Calculated density and volume per atom of crystals of space group P6_3/mmc that contain iron

Below are 7 crystals of space group P6_3/mmc that contain iron. Their density and volume per atom were calculated using PET-OMat-S as implemented in UPET. Note on the columns: the mean atomic mass is taken from the formula, not calculated.

<table>
<tr><th>crystal</th><th>mean atomic mass (u)</th><th>density (g/cm³)</th><th>volume per atom (Å³)</th></tr>
<tr><td>Fe</td><td>55.8</td><td>8.9</td><td>10.4</td></tr>
<tr><td>NbFe2</td><td>68.2</td><td>8.7</td><td>13.1</td></tr>
<tr><td>Fe3Sn</td><td>71.6</td><td>8.6</td><td>13.9</td></tr>
<tr><td>Fe3Ge</td><td>60.0</td><td>8.3</td><td>11.9</td></tr>
<tr><td>Fe2Si</td><td>46.6</td><td>6.9</td><td>11.3</td></tr>
<tr><td>ScFe2</td><td>52.2</td><td>6.2</td><td>14.1</td></tr>
<tr><td>Be2Fe</td><td>24.6</td><td>4.8</td><td>8.5</td></tr>
</table>

At the top end, Fe reaches a density of 8.9 g/cm³, and at the bottom end Be2Fe has 4.8 g/cm³. Crystals with a higher mean atomic mass tend to have a higher density as well.

The tendency does not hold for Fe3Sn against Fe: the mean atomic mass is higher for Fe3Sn (71.6 u against 55.8 u), whereas its density is lower (8.6 g/cm³ against 8.9 g/cm³). Fe3Sn is less dense than Fe despite its heavier atoms, because they take up more room (13.9 Å³ per atom against 10.4 Å³).